### Calculated maximum shift of a host atom, defect formation energy and outward shift of the neighbours of nitrogen vacancies

Calculations with PBEsol in the unnamed plane-wave code give the maximum shift of a host atom, defect formation energy and outward shift of the neighbours of the 10 nitrogen vacancies listed below.

```
crystal	crystal structure	defect	max. shift of a host atom (Å)	defect formation energy (eV)	mean outward shift of neighbours (Å)
Si5GeN8	Pm	N vacancy (site 2 of 8), cell of 27 atoms	0.44	4.421	-0.10
ZrSi3Ge2N8	Pm	N vacancy (site 8 of 8), cell of 41 atoms	0.11	2.881	-0.07
AlN	wurtzite	N vacancy, +1% biaxial strain in the (0001) plane, cell of 35 atoms	0.04	3.083	-0.03
TaNbN2	P-6m2	N vacancy, cell of 47 atoms	0.05	2.978	-0.01
Ta4Nb4CN3	P3m1	N vacancy (site 1 of 3), cell of 47 atoms	0.02	3.296	0.00
NbN	WC type	N vacancy, cell of 35 atoms	0.02	2.045	0.01
HfTi7N4	Amm2	N vacancy (site 1 of 3), cell of 23 atoms	0.05	4.746	0.03
TaNbCN	Pmm2	N vacancy, cell of 31 atoms	0.04	3.659	0.03
HfTiN	Cmmm	N vacancy (next to 2 Hf and 4 Ti), cell of 23 atoms	0.09	4.404	0.04
Sc6InN7	C2/m	N vacancy (site 2 of 4), cell of 27 atoms	0.11	2.264	0.04
```

For these crystals, the defect formation energy and the maximum shift of a host atom appear unrelated. For the N vacancy in Si5GeN8 and the N vacancy in HfTiN, the defect formation energies almost match at 4.421 eV and 4.404 eV, yet the maximum shifts of a host atom are clearly apart, 0.44 Å against 0.09 Å.

Defect energies here are for neutral defects, with atoms exchanged against the pure elements.